Table of Young's modulus, elastic constant C44, elastic constant C12 and lattice parameter a for crystals of space group P3m1 that contain iodine

Calculated values, PET-OMat-S+D3(BJ) in UPET: Young's modulus, elastic constant C44, elastic constant C12 and lattice parameter a for 11 crystals of space group P3m1 that contain iodine, one row per crystal.

| crystal | Young's modulus (GPa) | C44 (GPa) | C12 (GPa) | a (Å) |
|---|---|---|---|---|
| Be2PI | 52 | 6 | 48 | 3.70 |
| LuCuIN | 94 | 29 | 68 | 3.72 |
| Be2AsI | 49 | 8 | 48 | 3.80 |
| ZrPI | 47 | 12 | 15 | 3.84 |
| Zn4P2IBr | 31 | 3 | 42 | 4.01 |
| Be2SbI | 48 | 15 | 46 | 4.04 |
| Be2BiI | 36 | 14 | 44 | 4.13 |
| ZnPbI4 | 14 | 5 | 20 | 4.21 |
| CdPbI4 | 18 | 6 | 12 | 4.36 |
| LuCuBiI | 6 | 3 | 37 | 4.46 |
| Cd2AsI | 24 | 4 | 35 | 4.50 |

The lattice parameter a of Cd2AsI, 4.50 Å, is the largest lattice parameter a here, while that of Be2PI, 3.70 Å, is the smallest lattice parameter a. As a rough rule, a larger lattice parameter a comes with a lower Young's modulus in these crystals. Cd2AsI and ZnPbI4 do not fit the trend: lattice parameter a 4.50 Å against 4.21 Å, yet Young's modulus 24 GPa against 14 GPa, so the Young's modulus of Cd2AsI is higher. Be2PI and LuCuIN have nearly the same lattice parameter a (3.70 Å and 3.72 Å), but clearly different Young's moduli (52 GPa and 94 GPa).